The table contains 8 point defects in crystals that contain aluminium. For each crystal it shows the density of states near the Fermi level and defect formation energy, calculated with r2SCAN in GPAW 26.7.0.

| crystal | crystal structure | defect | DOS within 0.4 eV of the Fermi level (states/eV per atom) | defect formation energy (eV) |
|---|---|---|---|---|
| TiAl5Co | P4/mmm | Co-on-Al antisite (11-fold site), cell of 28 atoms | 0.44 | 0.833 |
| BaAl9Fe2 | P6/mmm | Al interstitial, cell of 25 atoms | 0.42 | 1.443 |
| Hf2Al3 | Fdd2 | Al interstitial, cell of 31 atoms | 0.39 | 4.273 |
| LiAl2Rh | Heusler | Rh vacancy, cell of 31 atoms | 0.34 | 3.356 |
| SrAl4 | I4/mmm | Sr vacancy, cell of 24 atoms | 0.26 | 2.796 |
| NbAl10Mo | R-3 | Mo vacancy, cell of 47 atoms | 0.25 | 3.217 |
| Al3Pt2 | P-3m1 | Pt vacancy, cell of 44 atoms | 0.20 | 3.258 |
| Al3InC3 | P-6m2 | Li interstitial, cell of 29 atoms | 0.19 | −0.590 |

The Co-on-Al antisite in TiAl5Co has the highest density of states near the Fermi level, 0.44 states/eV per atom. The Li interstitial in Al3InC3 has the lowest, 0.19 states/eV per atom. The density of states near the Fermi level does not follow the defect formation energy in any clear way for these crystals. Defect energies in this section are for neutral defects, with atoms exchanged with the pure elements.